### Overview of effective electron mass and electronic permittivity for crystals of three elements

For 14 crystals of three elements, the table lists effective electron mass and electronic permittivity. These are calculated values, obtained with r2SCAN in the unnamed plane-wave code. Bear in mind that the structures were relaxed with a different method, PBEsol, before these runs.

```
crystal	structure	electron mass (mₑ)	electronic relative permittivity
InBiS3	R3c	3.13	9.5
NbCu3S4	P-43m	1.19	6.3
ZrSi2N4	R3m	0.85	7.1
SrCa2F6	P-3m1	0.55	2.2
Sr2CaF6	Immm	0.54	2.2
ScInN2	C2/m	0.48	8.4
Sb4SeS5	P2_1/m	0.48	13.4
Sc3InN4	C2/m	0.47	8.4
LiAgCl2	Pmmn	0.42	3.7
B6PN5	P31m	0.40	5.4
Bi4SeS5	P2_1/m	0.38	13.5
AlCuSe2	R-3m	0.35	6.9
NaAgCl2	P4/mmm	0.32	3.5
GaInS3	R-3	0.11	8.5
```

There is no obvious link between the effective electron mass and the electronic permittivity here.